SIESTA 5.4.2 calculations at the LDA level gave the density of states near the Fermi level and distance to the site's neighbours of the 10 point defects in crystals that contain carbon listed here.

```
crystal,crystal structure,defect,DOS within 0.4 eV of the Fermi level (states/eV per atom),mean distance to neighbours (Å)
Ta4NbC5,R-3m,8.33% W,0.334,2.197
SiGe2C,R3m,14.3% S,0.185,2.213
Ca2Sc2P2C,P-6m2,12.5% Ge,0.372,2.791
GaMo2C,P6_3/mmc,"25% Sn, +1.2% biaxial strain in the (0001) plane",0.587,2.986
NbSi3C4,P3m1,6.25% N,0.275,1.938
Hf2TlC,P6_3/mmc,12.5% S,0.302,2.392
YCI,–,"25% N, sheet",0.180,1.355
Si3C,R-3m,4.17% P,0.251,1.996
SnC,P3m1,16.7% N,0.210,1.519
NbC,rock salt,25% Sn,0.423,2.258
```

As a rule, a larger distance to the site's neighbours goes with a higher density of states near the Fermi level in this table. One exception: SiGe2C with 14.3% S has a larger distance to the site's neighbours than NbSi3C4 with 6.25% N (2.213 Å against 1.938 Å), while its density of states near the Fermi level is lower (0.185 states/eV per atom against 0.275 states/eV per atom). The distance to the site's neighbours ranges from 1.355 Å for YCI with 25% N to 2.986 Å for GaMo2C with 25% Sn.